**Formation energy, net spin moment per atom and volume per atom for a set of crystals that contain europium**

Each row of the table below is one of 9 crystals that contain europium. The columns give the formation energy, net spin moment per atom and volume per atom, which we calculated with PBE+U in VASP.

| crystal | formation energy (eV/atom) | net moment per atom (μB) | volume per atom (Å³) |
|---|---|---|---|
| SrEuGd4O8 (Pmc2_1) | -3.625 | 2.50 | 15.6 |
| Eu2Fe17B3 (R-3m) | 0.051 | 0.99 | 12.8 |
| Eu2Zn10Ir3 (P4/mbm) | -0.239 | 0.96 | 17.9 |
| EuIr6Ge4 (P-6m2) | -0.395 | 0.63 | 16.3 |
| EuZn3Ru8 (I4_1/amd) | 0.101 | 0.55 | 15.8 |
| Sr2Eu3Ge10 (P-3m1) | -0.512 | 0.47 | 25.5 |
| Eu2Mn15Ga2C3 (R-3m) | 0.016 | 0.28 | 12.8 |
| EuFe4Sn2 (Pnnm) | 0.019 | 0.27 | 18.5 |
| Eu2Ni12P7 (P-6) | -0.664 | 0.00 | 12.8 |

Sorting the crystals by formation energy did not put the volume per atom in any clear order. Of all the crystals, EuZn3Ru8 had the highest formation energy (0.101 eV/atom), while SrEuGd4O8 had the lowest (-3.625 eV/atom).